The formation energy, net spin moment per atom and volume per atom given below for 9 crystals that contain lanthanum were obtained from PBE calculations performed with VASP 6.6.1. With PBE, volumes typically come out slightly larger than in experiment, and densities therefore slightly smaller.

```
crystal               formation energy (eV/atom)  net moment per atom (μB)  volume per atom (Å³)
La2Fe15Co2 (R-3m)                          0.068                       2.0                 14.05
LaAl8Fe4 (I4/mmm)                         -0.388                       0.4                 15.16
La3Mn2Ga6Co7 (Cmmm)                       -0.279                       0.4                 16.05
La2Mn7As4 (Pmn2_1)                        -0.400                       1.2                 16.69
LaMnCo (Imma)                              0.036                       1.0                 17.35
La6Ni12Ag4Pd (Im-3m)                      -0.271                       0.0                 18.00
La4Ga12Ni (Im-3m)                         -0.552                       0.0                 20.81
La6Ni6As17 (I-43m)                        -0.772                       0.0                 20.87
La3Ga7Fe2 (Cmmm)                          -0.427                       0.0                 21.22
```

In most cases, a crystal whose net spin moment per atom is larger has a volume per atom that is smaller. A comparison of La2Mn7As4 and LaAl8Fe4 runs against this tendency. La2Mn7As4 has the larger net spin moment per atom of the two (1.2 μB against 0.4 μB), while its volume per atom (16.69 Å³) is larger than that of LaAl8Fe4 (15.16 Å³).

The 3 crystals that contain nickel have a mean volume per atom of 19.89 Å³, compared with 16.75 Å³ for the remainder. La3Ga7Fe2 shows the largest volume per atom of all entries, 21.22 Å³. At the other end of the range lies La2Fe15Co2, with 14.05 Å³.